Calculated volume per atom and density of crystals that contain tellurium

The table gives the volume per atom and density calculated for 19 crystals that contain tellurium. The calculations were performed with VASP at the r2SCAN level. The mean atomic mass was obtained from the formula and not from the calculations.

```json
[
  {"crystal": "Sc6GaTe2", "structure": "P-62m", "volume per atom (Å³)": 22.54, "mean atomic mass (u)": 66, "density (g/cm³)": 4.869},
  {"crystal": "Ag2HgSnTe4", "structure": "I-42m", "volume per atom (Å³)": 33.97, "mean atomic mass (u)": 131, "density (g/cm³)": 6.387},
  {"crystal": "In2TeS4", "structure": "I4/m", "volume per atom (Å³)": 26.66, "mean atomic mass (u)": 69, "density (g/cm³)": 4.320},
  {"crystal": "Cd4TeSe2S", "structure": "Pmm2", "volume per atom (Å³)": 29.42, "mean atomic mass (u)": 96, "density (g/cm³)": 5.413},
  {"crystal": "LaCrTeO6", "structure": "P312", "volume per atom (Å³)": 13.38, "mean atomic mass (u)": 46, "density (g/cm³)": 5.717},
  {"crystal": "Ge6TeSe5", "structure": "C2/m", "volume per atom (Å³)": 23.44, "mean atomic mass (u)": 80, "density (g/cm³)": 5.657},
  {"crystal": "CdAg2SnTe2Se2", "structure": "Fmm2", "volume per atom (Å³)": 30.89, "mean atomic mass (u)": 108, "density (g/cm³)": 5.779},
  {"crystal": "Cd5Te3Se2", "structure": "C2/m", "volume per atom (Å³)": 26.18, "mean atomic mass (u)": 110, "density (g/cm³)": 6.995},
  {"crystal": "HfTiTe4", "structure": "P-4m2", "volume per atom (Å³)": 28.84, "mean atomic mass (u)": 123, "density (g/cm³)": 7.070},
  {"crystal": "Hg2TeSe", "structure": "P-4m2", "volume per atom (Å³)": 32.59, "mean atomic mass (u)": 152, "density (g/cm³)": 7.742},
  {"crystal": "HfSnTeSe2S", "structure": "P1", "volume per atom (Å³)": 33.87, "mean atomic mass (u)": 102, "density (g/cm³)": 5.024},
  {"crystal": "GaInTe3", "structure": "P6_3/mmc", "volume per atom (Å³)": 32.23, "mean atomic mass (u)": 113, "density (g/cm³)": 5.845},
  {"crystal": "Ge5Te2S3", "structure": "I4/mmm", "volume per atom (Å³)": 22.75, "mean atomic mass (u)": 71, "density (g/cm³)": 5.214},
  {"crystal": "Hg4TeSe3", "structure": "Cmmm", "volume per atom (Å³)": 24.90, "mean atomic mass (u)": 146, "density (g/cm³)": 9.728},
  {"crystal": "GeSnTeS", "structure": "P4/mmm", "volume per atom (Å³)": 26.40, "mean atomic mass (u)": 88, "density (g/cm³)": 5.519},
  {"crystal": "ZnHg5Te6", "structure": "P31m", "volume per atom (Å³)": 34.32, "mean atomic mass (u)": 153, "density (g/cm³)": 7.395},
  {"crystal": "NaYbTe2", "structure": "R-3m", "volume per atom (Å³)": 30.71, "mean atomic mass (u)": 113, "density (g/cm³)": 6.101},
  {"crystal": "GaAgHg2Te4", "structure": "I-42m", "volume per atom (Å³)": 33.05, "mean atomic mass (u)": 136, "density (g/cm³)": 6.840},
  {"crystal": "ZnGa2Te4", "structure": "I-4", "volume per atom (Å³)": 30.74, "mean atomic mass (u)": 102, "density (g/cm³)": 5.520}
]
```

The largest volume per atom in the table is found for ZnHg5Te6 (34.32 Å³), and the smallest for LaCrTeO6 (13.38 Å³). On the whole, crystals with a higher mean atomic mass are found to have a larger volume per atom. A deviation is observed for Hg4TeSe3 compared with HfSnTeSe2S. Its mean atomic mass is higher (146 u against 102 u), but its volume per atom (24.90 Å³) is smaller than that of HfSnTeSe2S (33.87 Å³). When the crystals are grouped, the 3 that contain silver show a mean volume per atom of 32.64 Å³, while the remainder show 27.44 Å³.